Calculated transverse speed of sound and formation energy for crystals that contain vanadium

The table below gives the transverse speed of sound and formation energy for 13 crystals that contain vanadium. All numbers come from PET-OMat-S calculations run in UPET.

| crystal | transverse speed of sound (km/s) | formation energy (eV/atom) |
|---|---|---|
| HfVSi (half-Heusler) | 1.37 | 0.383 |
| Li6VBr7Cl (I4mm) | 1.97 | −1.558 |
| TaVW2 (P2/m) | 2.08 | −0.054 |
| VCu3Se3S (R3m) | 2.08 | −0.523 |
| VPd3Pt2Si3 (Pm) | 2.10 | −0.584 |
| VZnNi (Imm2) | 2.56 | −0.064 |
| Nb3V3Fe2 (R3m) | 2.78 | −0.014 |
| TiVCo4Sn2 (P4/mmm) | 3.20 | −0.239 |
| V3Ga3N8 (Pm) | 3.22 | −0.472 |
| VMn4Cr2W (R-3m) | 3.23 | −0.011 |
| HfVCN (R3m) | 3.82 | −1.043 |
| VWCN (P2/m) | 3.89 | −0.420 |
| TaVN2 (Imm2) | 4.55 | −1.210 |

There is no obvious pattern linking the transverse speed of sound to the formation energy in these data. The table spans values of the formation energy from −1.558 eV/atom to 0.383 eV/atom. The top value is found for HfVSi. The bottom value is found for Li6VBr7Cl. A mean formation energy of −0.786 eV/atom is found for the 4 crystals that contain nitrogen. The remaining crystals give a mean of −0.296 eV/atom.